### Computed maximum zone-centre phonon frequency without LO shift, density of states near the Fermi level and formation energy across crystals of space group C2/m that contain silver

The values below are maximum zone-centre phonon frequency without LO shift, density of states near the Fermi level and formation energy of 9 crystals of space group C2/m that contain silver, computed with PBEsol as implemented in the unnamed code.

| crystal | max. phonon at Γ, no LO shift (cm⁻¹) | DOS within 0.2 eV of the Fermi level (states/eV per atom) | formation energy (eV/atom) |
|---|---|---|---|
| CoCuAg2 | 236.01 | 0.927 | 0.34 |
| Ag2Mo3 | 211.31 | 0.615 | 0.45 |
| TaAg5 | 180.77 | 0.401 | 0.18 |
| In5Ag2 | 126.73 | 0.390 | 0.04 |
| Al5Ag | 301.85 | 0.382 | -0.01 |
| NiCuAg2Sn4 | 213.08 | 0.353 | -0.10 |
| In3Ag2 | 151.85 | 0.346 | 0.01 |
| InAg | 161.06 | 0.316 | 0.01 |
| AlCuAg | 286.24 | 0.242 | -0.08 |

Of all entries, CoCuAg2 has the highest density of states near the Fermi level, 0.927 states/eV per atom, and AlCuAg the lowest, 0.242 states/eV per atom. Crystals with a higher formation energy mostly have a higher density of states near the Fermi level as well, though not without exception. InAg has a higher formation energy than NiCuAg2Sn4 (0.01 eV/atom against -0.10 eV/atom), yet its density of states near the Fermi level is lower: 0.316 states/eV per atom against 0.353 states/eV per atom.